## Table of maximum atomic spin moment and gap between filled and empty levels for point defects in crystals that contain nitrogen

This table contains 7 point defects in crystals that contain nitrogen together with their maximum atomic spin moment and gap between filled and empty levels, each calculated with rVV10 as implemented in the unnamed code.

```
crystal	crystal structure	defect	max. spin moment of an atom (μB)	gap between filled and empty levels (eV)
AlB5N6	Cm	N vacancy (site 1 of 6), cell of 35 atoms	0.1	0.53
AgNO2	Imm2	S-doped, cell of 32 atoms	0.1	0.46
BN	P-6m2	5.56% C	0.2	0.48
AlB6N7	R3	far pair of C dopants, cell of 56 atoms	0.2	0.50
PdN2O6	P2_1/c	Si-doped, cell of 36 atoms	0.4	0.22
HgCN2	P2_1/c	Cu-doped, cell of 32 atoms	0.5	0.29
CoC2S2N2	C2/m	C-on-S antisite, cell of 28 atoms	1.3	0.08
```

With some exceptions, the crystals with a larger gap between filled and empty levels are those with a smaller maximum atomic spin moment. Compared with S-doped AgNO2, AlB6N7 (far pair of C dopants) has a larger gap between filled and empty levels (0.50 eV against 0.46 eV) and nevertheless a larger maximum atomic spin moment (0.2 μB against 0.1 μB).